The calculations used r2SCAN+D3(BJ) as implemented in VASP. They were carried out for 7 crystals that contain sulfur. The table gives the resulting density, elastic constant C13 and elastic constant C33.

| crystal | structure | density (g/cm³) | C13 (GPa) | C33 (GPa) |
|---|---|---|---|---|
| ZrS2 | CdI2 type | 3.788 | 9 | 38.68 |
| Cd2SeS | P-4m2 | 5.219 | 53 | 69.93 |
| HS | P4_12_12 | 1.735 | 8 | 17.14 |
| SI2 | rutile | 4.160 | 3 | 66.61 |
| ZrHfS4 | P3m1 | 4.850 | 9 | 36.32 |
| SiS2 | P4_2/nmc | 2.466 | 10 | 30.46 |
| Ga4TeSeS2 | P3m1 | 4.693 | 10 | 34.44 |

Cd2SeS has the highest density of the table, 5.219 g/cm³. HS has the lowest, 1.735 g/cm³. In most pairs of crystals, the one with the higher elastic constant C33 also has the higher density. ZrS2 does not fit this pattern when set beside Ga4TeSeS2. Its elastic constant C33 is higher, 38.68 GPa against 34.44 GPa. Its density is lower, 3.788 g/cm³ against 4.693 g/cm³. A further exception involves SI2 and ZrHfS4. The elastic constant C33 is 66.61 GPa for SI2 and 36.32 GPa for ZrHfS4. So SI2 has the higher elastic constant C33. Its density of 4.160 g/cm³ is nevertheless lower than the 4.850 g/cm³ of ZrHfS4.